# Table of band gaps for crystals of space group R-3m that contain chlorine

We calculated the band gaps of 8 crystals of space group R-3m that contain chlorine with r2SCAN. The calculations were run in VASP. The results are in the table. The mean atomic mass is not a calculated result. It follows from the formula.

```
crystal  band gap (eV)  mean atomic mass (u)
Cl                0.05                  35.5
KAgCl2            3.08                  54.5
Na2ICl            3.88                  52.1
Rb2ICl            4.34                  83.3
K2ICl             4.38                  60.1
CsPbCl3           4.64                  89.3
CsCl              5.42                  84.2
Rb2ClF            5.49                  56.3
```

In the table, the band gap ranges from 0.05 eV for Cl to 5.49 eV for Rb2ClF. So Rb2ClF has the largest band gap and Cl the smallest band gap. There is a trend in the table. Crystals with a larger band gap tend to have a higher mean atomic mass. The trend does not hold for Rb2ClF and Rb2ICl. Rb2ClF has a band gap of 5.49 eV and Rb2ICl one of 4.34 eV. Still, the mean atomic mass of Rb2ClF is lower: 56.3 u against 83.3 u. We can follow one element down its group: Na2ICl 3.88 eV, K2ICl 4.38 eV, Rb2ICl 4.34 eV. The band gap does not follow a single direction.